We calculated the volume per atom, effective hole mass, formation energy and density for 10 crystals that contain phosphorus with PBE in Quantum ESPRESSO 7.5, and the results are listed below.

```
crystal           volume per atom (Å³)  hole mass (mₑ)  formation energy (eV/atom)  density (g/cm³)
Y4P2S3 (P-43m)                    29.6           0.208                      -1.371              3.2
Sc2BeP2S (P-6m2)                  21.3           0.399                      -0.945              2.5
Al2AsP (Pm)                       22.2           0.284                      -0.555              3.0
Li4PH (I4_1/a)                    14.3           1.295                      -0.540              1.2
Al4As3P (P3m1)                    22.9           0.300                      -0.513              3.3
AlGa2As2P (P3m1)                  22.7           0.147                      -0.416              4.2
Al2Ga6P7N (Pm)                    19.5           0.231                      -0.413              3.7
Ga8As3P5 (Pm)                     21.9           0.166                      -0.381              4.4
GaInP2 (Cm)                       23.5           0.178                      -0.302              4.4
AlIn5P6 (P3m1)                    25.4           0.151                      -0.290              4.3
```

The effective hole mass runs from 0.147 mₑ for AlGa2As2P up to 1.295 mₑ for Li4PH. As a general tendency, the effective hole mass is smaller where the density is higher. Here is one case that does not fit: the density is 4.4 g/cm³ for GaInP2 and 4.2 g/cm³ for AlGa2As2P, while the effective hole mass is 0.178 mₑ for GaInP2 and 0.147 mₑ for AlGa2As2P, so GaInP2 has the larger effective hole mass of the two.